Using GPAW with PBEsol, the maximum gap near the Fermi level and change in volume per atom were computed for 17 point defects in crystals that contain germanium. The table below summarises the results.

```
crystal     crystal structure                                                                defect  max. gap near the Fermi level (eV)  change in volume (%)
SiGeO4                   Cmmm                          25% N, +1% biaxial strain in the (001) plane                                1.24                   2.2
Si2Ge                   P-3m1                                            As-doped, cell of 24 atoms                                0.29                  -0.3
Si2Ge3SnN8                 Pm                                                              11.1% Al                                2.23                   0.5
GeC                      P3m1                                             P-doped, cell of 30 atoms                                1.57                   3.8
SiGe                      R3m  Ga-doped, +0.5% biaxial strain in the (0001) plane, cell of 32 atoms                                0.30                   0.2
Sr2Ca2SiGe             Pmn2_1                                            Sc-doped, cell of 24 atoms                                0.37                  -1.8
Si7Ge5                     R3                                                               14.3% P                                0.20                  -0.6
Si9Ge5                    R3m                                            As-doped, cell of 42 atoms                                0.39                  -0.1
Cd4SiGeO8                P3m1                                                               12.5% F                                0.63                   4.6
Si5Ge3                     Pm                                             B-doped, cell of 32 atoms                                0.24                  -3.0
Si3Ge                      Cm                                            As-doped, cell of 24 atoms                                0.33                  -0.3
Si5Ge                   I-4m2                                            Sb-doped, cell of 30 atoms                                0.44                   1.5
GeB12C2                    Cm                                            Hg-doped, cell of 30 atoms                                0.87                   5.6
SiGe2                    C2/m                                                              12.5% Al                                0.26                   1.0
TiPtGe           half-Heusler                                             Y-doped, cell of 24 atoms                                0.76                   2.8
SiGeSn2O8                Immm                                                              12.5% Bi                                0.67                   1.8
Ge3N4                   I-43d                                            Hf-doped, cell of 28 atoms                                1.67                   2.6
```

On the whole, where the change in volume per atom was larger, the maximum gap near the Fermi level was larger too. One exception was Cd4SiGeO8 with 12.5% F, whose change in volume per atom of 4.6 % was larger than the 0.5 % of Si2Ge3SnN8 with 11.1% Al, while its maximum gap near the Fermi level, 0.63 eV, was smaller than that of Si2Ge3SnN8 with 11.1% Al, 2.23 eV.

A further exception was SiGe2 with 12.5% Al: its change in volume per atom of 1.0 % was larger than that of Sc-doped Sr2Ca2SiGe (-1.8 %), yet its maximum gap near the Fermi level (0.26 eV) was smaller than the 0.37 eV found for Sc-doped Sr2Ca2SiGe. Of the crystals in the table, Si2Ge3SnN8 with 11.1% Al had the largest maximum gap near the Fermi level, at 2.23 eV, and Si7Ge5 with 14.3% P the smallest, at 0.20 eV. Splitting the table gave a mean maximum gap near the Fermi level of 0.58 eV for the 13 crystals that contain silicon and of 1.22 eV for the others.